# Films with (11-20) faces: electron affinity and band gap

The electron affinity and band gap below are computed values. We got them with PBE+D3(BJ) in SIESTA 5.4.2, for 12 films with (11-20) faces. Before these runs, the structures had already been relaxed, using PBEsol.

| crystal | crystal structure | film | electron affinity (eV) | band gap (eV) |
|---|---|---|---|---|
| Na3I2Br(11-20) | P-6m2 | 8.6 Å | 2.05 | 3.9 |
| LiAlO2(11-20) | R-3m | 11.2 Å | 2.15 | 3.7 |
| MgZnO2(11-20) | R3m | 4.9 Å | 2.91 | 2.2 |
| MgZnSeS(11-20) | R3m | 4.0 Å | 3.04 | 3.1 |
| Al4Ga2Bi3Sb3(11-20) | – | 9 Å, Bi at the surface | 3.57 | 0.5 |
| Be2CdHgS4(11-20) | P3m1 | 7.5 Å | 3.60 | 2.1 |
| Mg3ZnSe4(11-20) | R-3m | 7.6 Å | 3.63 | 1.4 |
| Al2GaIn2As5(11-20) | R3m | 8.3 Å | 3.87 | 1.2 |
| GaAlAs2(11-20) | P3m1 | 12.0 Å | 3.89 | 1.2 |
| CdHg4Te4Se(11-20) | R3m | 9.1 Å | 3.90 | 1.1 |
| Al2Ga3Sb2As3(11-20) | R3m | 8.3 Å | 3.91 | 0.9 |
| Ga2AsP(11-20) | P3m1 | 5.9 Å | 4.44 | 0.9 |

The band gap runs from 0.5 eV for Al4Ga2Bi3Sb3(11-20) up to 3.9 eV for Na3I2Br(11-20). Now compare the electron affinity with the band gap. A larger electron affinity mostly comes with a smaller band gap. The trend isn't perfect. Compare GaAlAs2(11-20) with Al4Ga2Bi3Sb3(11-20). Electron affinity: 3.89 eV and 3.57 eV. Band gap: 1.2 eV and 0.5 eV. So GaAlAs2(11-20) has the larger electron affinity, but its band gap is larger. Here's a pair worth a look. Electron affinity: 3.57 eV for Al4Ga2Bi3Sb3(11-20), 3.60 eV for Be2CdHgS4(11-20). Close. Band gap: 0.5 eV and 2.1 eV. Not close.